# Table of crystals that contain sulfur with formation energy, longitudinal speed of sound and Young's modulus

For 8 crystals that contain sulfur I calculated the formation energy, longitudinal speed of sound and Young's modulus with PET-OMat-S, using UPET 0.3.1, and collected the results in the table below.

```json
[
  {"crystal": "CuHgSeS (P3m1)", "formation energy (eV/atom)": -0.100, "longitudinal speed of sound (km/s)": 3.3, "Young's modulus (GPa)": 36},
  {"crystal": "Hg2SeS (I-42d)", "formation energy (eV/atom)": -0.156, "longitudinal speed of sound (km/s)": 3.0, "Young's modulus (GPa)": 42},
  {"crystal": "Hg2Pb2Se3S (Pm)", "formation energy (eV/atom)": -0.325, "longitudinal speed of sound (km/s)": 2.7, "Young's modulus (GPa)": 33},
  {"crystal": "ZnIn3Se3S (Pm-3m)", "formation energy (eV/atom)": -0.418, "longitudinal speed of sound (km/s)": 3.6, "Young's modulus (GPa)": 57},
  {"crystal": "Zn3Cd5SeS7 (P3m1)", "formation energy (eV/atom)": -0.668, "longitudinal speed of sound (km/s)": 4.3, "Young's modulus (GPa)": 55},
  {"crystal": "ZnS (zinc blende)", "formation energy (eV/atom)": -0.820, "longitudinal speed of sound (km/s)": 5.3, "Young's modulus (GPa)": 87},
  {"crystal": "Zn3BeS4 (P-43m)", "formation energy (eV/atom)": -0.864, "longitudinal speed of sound (km/s)": 5.8, "Young's modulus (GPa)": 100},
  {"crystal": "Mg3Ag2S4 (P-43m)", "formation energy (eV/atom)": -0.877, "longitudinal speed of sound (km/s)": 4.5, "Young's modulus (GPa)": 40}
]
```

There is a general tendency for the longitudinal speed of sound to be lower when the formation energy is higher, but it is a tendency, not a strict rule. Compare CuHgSeS with Hg2Pb2Se3S. Although CuHgSeS has the higher formation energy, -0.100 eV/atom against -0.325 eV/atom, its longitudinal speed of sound of 3.3 km/s is higher than that of Hg2Pb2Se3S, 2.7 km/s. Averaged over the 3 crystals that contain mercury, the formation energy comes to -0.194 eV/atom, compared with -0.729 eV/atom for the remaining ones.